Minimum direct gaps for a set of crystals that contain aluminium

The minimum direct gaps in the following table are calculated values. They were obtained with optB88-vdW in VASP 6.6.1 for 12 crystals that contain aluminium. The crystal structures were relaxed beforehand with r2SCAN, a different method from the one used for these calculations. The mean atomic mass in the table is not a result of the calculations. It follows directly from the chemical formula.

| crystal | mean atomic mass (u) | minimum direct gap (eV) |
|---|---|---|
| Al3B5N8 (Cm) | 15.44 | 3.476 |
| ScAlO3 (Cm) | 23.99 | 3.081 |
| GaAlN2 (P-4m2) | 31.18 | 2.933 |
| La2YAl3O9 (P4/mmm) | 39.44 | 3.655 |
| Al5As3P2 (R3m) | 42.16 | 2.219 |
| InAlN2 (I-42d) | 42.45 | 1.452 |
| InAlN2 (Pna2_1) | 42.45 | 1.676 |
| Al2Ga2As3P (P-4m2) | 56.14 | 1.183 |
| Al2In2AsP3 (R3m) | 56.43 | 0.780 |
| Al2Se3 (Immm) | 58.18 | 1.137 |
| Al3Sb2As (I-4m2) | 66.56 | 0.957 |
| AlAgSnTe4 (I-4) | 109.14 | 0.792 |

With 3.655 eV, the minimum direct gap of La2YAl3O9 is the largest in this table. The minimum direct gap of Al2In2AsP3, 0.780 eV, is the smallest. As a tendency, a crystal with a higher mean atomic mass has a smaller minimum direct gap.

La2YAl3O9 and ScAlO3 go against this tendency. The mean atomic mass is 39.44 u for La2YAl3O9 and 23.99 u for ScAlO3, so it is higher for La2YAl3O9, but the minimum direct gap of La2YAl3O9 is larger: 3.655 eV compared with 3.081 eV. Among the crystals in the table, 4 contain arsenic. Their mean minimum direct gap is 1.285 eV, compared with 2.275 eV for all others.